For 8 films with (100) faces that contain arsenic, we calculated the surface energy, mean nearest-neighbour distance, electron affinity and band gap. The calculations used PBEsol and were carried out in GPAW.

| crystal | crystal structure | film | surface energy (J/m²) | mean nearest-neighbour distance (Å) | electron affinity (eV) | band gap (eV) |
|---|---|---|---|---|---|---|
| VZn2BAs4(100) | I-4 | 5.3 Å | 0.611 | 2.243 | 4.55 | 0.26 |
| Al3BiAs2(100) | I-4m2 | 8.3 Å | 0.619 | 2.498 | 4.23 | 0.39 |
| BaZnAsF(100) | P4/nmm | 4.2 Å | 0.633 | 2.494 | 2.93 | 1.05 |
| AlGa2SbAs2(100) | Pmn2_1 | 8.2 Å | 0.644 | 2.480 | 4.13 | 0.83 |
| Al2GaAs3(100) | Imm2 | 12.1 Å | 0.776 | 2.447 | 4.31 | 0.92 |
| Al2InAsP2(100) | Imm2 | 8.0 Å | 0.795 | 2.391 | 4.22 | 1.23 |
| AlIn4As3P2(100) | C2 | 9.4 Å | 0.845 | 2.517 | 3.55 | 0.91 |
| Al4GaAs5(100) | I-4 | 13.5 Å | 1.282 | 2.478 | 4.39 | 0.56 |

The electron affinity is largest for VZn2BAs4(100) (4.55 eV) and smallest for BaZnAsF(100) (2.93 eV). Look down the table, and a pattern appears. A larger electron affinity generally goes with a smaller mean nearest-neighbour distance. The tendency does not hold for Al3BiAs2(100) and AlGa2SbAs2(100). Of the two, Al3BiAs2(100) has the larger electron affinity, at 4.23 eV compared with 4.13 eV. But its mean nearest-neighbour distance of 2.498 Å is larger than the 2.480 Å of AlGa2SbAs2(100). The tendency also breaks down for Al4GaAs5(100) and Al2InAsP2(100). With 4.39 eV, Al4GaAs5(100) has a larger electron affinity than Al2InAsP2(100), which has 4.22 eV. Even so, the mean nearest-neighbour distance of Al4GaAs5(100) is larger, at 2.478 Å versus 2.391 Å.